### Platinum-doped crystals that contain oxygen: calculated gap between filled and empty levels, distance to the site's neighbours and change in volume per atom

This table collects the calculated gap between filled and empty levels, distance to the site's neighbours and change in volume per atom of 15 platinum-doped crystals that contain oxygen. VASP 6.6.1 serves for all calculations, which use PBEsol.

```
crystal    crystal structure                                                                 defect  gap between filled and empty levels (eV)  mean distance to neighbours (Å)  change in volume (%)
Ag2O                P4_2/nnm    Pt-doped, −0.8% biaxial strain in the (001) plane, cell of 24 atoms                                     0.000                            1.961                 −2.78
LiNbO3                   R3c                                             Pt-doped, cell of 40 atoms                                     0.000                            1.978                 −0.86
ZrO2                  P2_1/c                                             Pt-doped, cell of 24 atoms                                     2.139                            2.159                 −0.19
Na2SO4                  Fddd                                             Pt-doped, cell of 28 atoms                                     0.842                            2.530                  0.51
NaRhO2                  R-3m  Pt-doped, +0.75% biaxial strain in the (0001) plane, cell of 28 atoms                                     0.000                            2.118                  0.64
Cs2NiO2               I4/mmm                                             Pt-doped, cell of 25 atoms                                     0.954                            1.841                  1.08
CaCr2O4               spinel                                             Pt-doped, cell of 28 atoms                                     0.000                            2.316                  1.61
CrFeO3                   R-3                                             Pt-doped, cell of 40 atoms                                     0.000                            2.021                  1.64
PbTiO3                  P4mm                                             Pt-doped, cell of 30 atoms                                     1.997                            2.435                  2.39
CuBiSeO               P4/nmm                                             Pt-doped, cell of 32 atoms                                     0.000                            2.808                  2.43
LiZn3SbO6               R-3c                                             Pt-doped, cell of 44 atoms                                     0.000                            2.410                  2.47
Al2O3                   R-3c                                             Pt-doped, cell of 40 atoms                                     0.000                            2.083                  2.59
Ba6Ni5O15                R32                                             Pt-doped, cell of 26 atoms                                     0.040                            2.012                  2.73
BaNiO3                P6_3mc                                             Pt-doped, cell of 30 atoms                                     0.965                            2.013                  2.87
Li3MnO2F2               Cmmm                                             Pt-doped, cell of 32 atoms                                     0.219                            1.998                  3.79
```

In this set, the change in volume per atom does not follow the distance to the site's neighbours in any evident way.